# Computed c-axis phonon-limited resistivity at 300 K, electron–phonon coupling constant and volume per atom for crystals of two elements

We calculated the c-axis phonon-limited resistivity at 300 K, electron–phonon coupling constant and volume per atom of 10 crystals of two elements. The calculations used r2SCAN and were run in the unnamed plane-wave code.

```
crystal  structure  c-axis phonon-limited resistivity at 300 K (μΩ cm)  electron–phonon coupling λ  volume per atom (Å³)
Al5Ir       I4/mcm                                                  62                       0.355                  16.6
TiAg        P4/nmm                                                  28                       0.255                  17.1
WMo3        P4/mmm                                                   7                       0.371                  15.7
Li3Zn2        R-3m                                                  31                       0.526                  14.9
LiMg        P4/mmm                                                   6                       0.308                  20.2
InAg       WC type                                                  13                       0.618                  20.6
ScAg2       I4/mmm                                                  10                       0.142                  18.5
AuPd        P4/mmm                                                   3                       0.127                  16.2
Hf2C     CdI2 type                                                  45                       0.381                  16.5
In2Ag       P4/mmm                                                  12                       0.491                  22.9
```

In2Ag has the largest volume per atom in the table, 22.9 Å³. Li3Zn2 has the smallest, 14.9 Å³. Here the c-axis phonon-limited resistivity at 300 K and the volume per atom seem unrelated. Neither tracks the other in a clear way. The mean volume per atom is 19.8 Å³ for the 4 crystals that contain silver, and 16.7 Å³ for the others.